Substitution energy, maximum gap near the Fermi level and distance to the site's neighbours across a set of point defects in crystals that contain germanium

Calculations with r2SCAN in VASP provide the substitution energy, maximum gap near the Fermi level and distance to the site's neighbours of the 12 point defects in crystals that contain germanium gathered in the table below.

```
crystal    crystal structure                      defect  substitution energy (eV)  max. gap near the Fermi level (eV)  mean distance to neighbours (Å)
Ge4Te3Se                  Cm  As-doped, cell of 24 atoms                      0.46                                0.29                           2.8337
SiGe                    R-3m   P-doped, cell of 32 atoms                      0.52                                0.40                           2.4087
AlGeP                   P3m1  Pb-doped, cell of 24 atoms                      1.21                                0.41                           2.6054
Si5Ge9                   R3m  Sb-doped, cell of 42 atoms                      1.22                                0.67                           2.6224
Si3Ge2                  C2/m  As-doped, cell of 30 atoms                      0.60                                0.68                           2.4554
Si5Ge3                    Pm   P-doped, cell of 32 atoms                      0.52                                0.71                           2.3627
GeN2                    Pa-3   O-doped, cell of 24 atoms                     -0.84                                1.25                           1.9535
Zn4GeSnO8              F-43m  Cd-doped, cell of 28 atoms                      1.10                                1.43                           2.2527
Zr3Ge3N8                  C2  Al-doped, cell of 28 atoms                     -1.41                                1.94                           1.9520
Ge3N4                  Fd-3m  Pt-doped, cell of 28 atoms                      1.44                                2.18                           2.0518
SiGeSn2O8               Cmmm  In-doped, cell of 48 atoms                      1.81                                2.20                           2.1264
Zr3GeO8                I-42m  Lu-doped, cell of 24 atoms                      2.63                                4.44                           2.1748
```

A tendency can be seen between the two properties, in that a larger maximum gap near the Fermi level usually comes with a smaller distance to the site's neighbours. The tendency does not hold everywhere. Compared with O-doped GeN2, Lu-doped Zr3GeO8 has the larger maximum gap near the Fermi level (4.44 eV against 1.25 eV) but a distance to the site's neighbours that is larger, 2.1748 Å against 1.9535 Å.

All defects are taken to be neutral, with energies given for the exchange of atoms with the pure elements.